### Computed maximum zone-centre phonon frequency without LO shift and density of states near the Fermi level for crystals that contain copper

We ran PBEsol calculations in VASP for 14 crystals that contain copper. The table shows the resulting maximum zone-centre phonon frequency without LO shift and density of states near the Fermi level.

| crystal | structure | max. phonon at Γ, no LO shift (cm⁻¹) | DOS within 0.2 eV of the Fermi level (states/eV per atom) |
|---|---|---|---|
| AlCuGe | half-Heusler | 275.72 | 0.21 |
| AlCuTe2 | R-3m | 308.27 | 0.46 |
| AlCuAgIr | P3m1 | 379.18 | 0.40 |
| MgZn2Cu | Heusler | 284.42 | 0.23 |
| CuAgPdGe | F-43m | 172.51 | 0.40 |
| MnAlCu2 | Heusler | 290.93 | 0.34 |
| NbCu | P4/mmm | 237.29 | 0.84 |
| Cu2SeS | R3m | 316.16 | 0.79 |
| CuBi2 | I4/mcm | 92.97 | 0.51 |
| In4Cu | Ccce | 172.77 | 0.35 |
| AlCu | CsCl type | 254.15 | 0.32 |
| MgCuO2 | R3m | 575.39 | 0.75 |
| Al2CuAu | P2/m | 361.16 | 0.31 |
| Al3Cu2Rh | P4/mmm | 351.74 | 0.35 |

In this set, the maximum zone-centre phonon frequency without LO shift does not follow the density of states near the Fermi level in any clear way. Of all crystals here, MgCuO2 has the highest maximum zone-centre phonon frequency without LO shift (575.39 cm⁻¹) and CuBi2 the lowest maximum zone-centre phonon frequency without LO shift (92.97 cm⁻¹).